Calculated maximum atomic spin moment and formation energy for crystals that contain nickel

The maximum atomic spin moment and formation energy in the following table were computed in VASP with r2SCAN, for 11 crystals that contain nickel. The mean atomic mass in the table is not a result of the calculations. It follows directly from the formula.

| crystal | mean atomic mass (u) | max. spin moment of an atom (μB) | formation energy (eV/atom) |
|---|---|---|---|
| MnNi (CsCl type) | 56.8 | 3.825 | -0.310 |
| Mn3Co2Ni7 (P2/m) | 57.8 | 3.629 | -0.161 |
| Fe2Ni4Ir3 (Imm2) | 102.6 | 3.052 | -0.019 |
| Fe2Co2Ni (R3m) | 57.6 | 2.824 | 0.016 |
| CoNi2Pt12 (I4/m) | 167.8 | 2.263 | -0.068 |
| CoNi3Cu4 (R3m) | 61.1 | 1.905 | 0.050 |
| K4MgNi3F12 (Im-3m) | 29.2 | 1.790 | -2.881 |
| Y2NiO4 (I4/mmm) | 42.9 | 1.644 | -2.926 |
| Co3NiSiGe (Pm) | 56.0 | 1.197 | -0.237 |
| NiAsO4 (I4_1md) | 32.9 | 0.991 | -1.216 |
| Ni7Sb (Fm-3m) | 66.6 | 0.862 | -0.005 |

Of all the crystals here, CoNi3Cu4 has the highest formation energy (0.050 eV/atom), while Y2NiO4 has the lowest (-2.926 eV/atom). There is a general tendency for the mean atomic mass and the formation energy to rise together, though not in every case.

CoNi2Pt12 and Fe2Co2Ni go against this. The mean atomic mass of CoNi2Pt12 is higher (167.8 u against 57.6 u), but its formation energy is lower than that of Fe2Co2Ni (-0.068 eV/atom against 0.016 eV/atom). If you separate the 5 crystals that contain cobalt from the others, the mean formation energy comes to -0.080 eV/atom for them and -1.226 eV/atom for the rest.